For 10 crystals that contain oxygen, the minimum direct gaps were calculated with PBE, using GPAW 26.7.0. The results are given in the following table. Structural relaxation had been carried out earlier with LDA, not with the method of these calculations. The mean atomic mass requires no calculation of the kind described here. It is fixed by the formula.

| crystal | mean atomic mass (u) | minimum direct gap (eV) |
|---|---|---|
| MgGeO3 (R-3) | 29 | 4.42 |
| LaYTa2O8 (P2) | 60 | 4.21 |
| LaYO3 (P-3m1) | 55 | 3.96 |
| RbScO2 (R-3m) | 41 | 3.72 |
| BaCaZr2O6 (Pm) | 46 | 3.50 |
| RbLaO2 (R-3m) | 64 | 3.37 |
| Sr2TiSnO6 (P4/mmm) | 44 | 3.20 |
| HfSiO4 (Cmmm) | 45 | 1.96 |
| Sr2HfPbO6 (Amm2) | 66 | 1.69 |
| TiGeO4 (Cmmm) | 31 | 1.35 |

Of all entries, MgGeO3 has the largest minimum direct gap (4.42 eV) and TiGeO4 the smallest (1.35 eV). The values of the mean atomic mass and of the minimum direct gap appear unrelated in this table. Not all of these crystals are known to be obtainable. Such calculations cannot decide this, and some exist only in calculation.